### Table of mean nearest-neighbour distance and surface energy for films with (010) faces

I computed the mean nearest-neighbour distance and surface energy of 8 films with (010) faces at the SevenNet-l3i5 level with SevenNet, and the table below summarizes the values.

\begin{tabular}{lrrrr}
\hline
crystal & crystal structure & film & mean nearest-neighbour distance (Å) & surface energy (J/m²) \\
\hline
TiGeO4(010) & Cmmm & 6.5 Å & 1.8646 & 0.586 \\
GaInN2(010) & Cm & 8.5 Å & 1.9798 & 1.241 \\
Na2LiRh3O6(010) & C2/m & 14.1 Å & 2.1044 & 1.329 \\
Zr2Hf3C5(010) & Immm & 6.9 Å & 2.2836 & 1.925 \\
PtIrSi2(010) & P2\_1/m & 5.4 Å & 2.3701 & 1.550 \\
Zn4Te2SeS(010) & Cm & 4.2 Å & 2.3950 & 0.191 \\
PtRu2(010) & Immm & 5.7 Å & 2.6742 & 2.475 \\
MgZn2Cd2Te5(010) & Imm2 & 6.7 Å & 2.7202 & 0.233 \\
\hline
\end{tabular}

I obtain the highest surface energy for PtRu2(010), with 2.475 J/m², and the lowest for Zn4Te2SeS(010), with 0.191 J/m². In this table I see no clear relation between the mean nearest-neighbour distance and the surface energy. PtIrSi2(010) and Zn4Te2SeS(010) have nearly the same mean nearest-neighbour distance (2.3701 Å and 2.3950 Å), but clearly different surface energies (1.550 J/m² and 0.191 J/m²).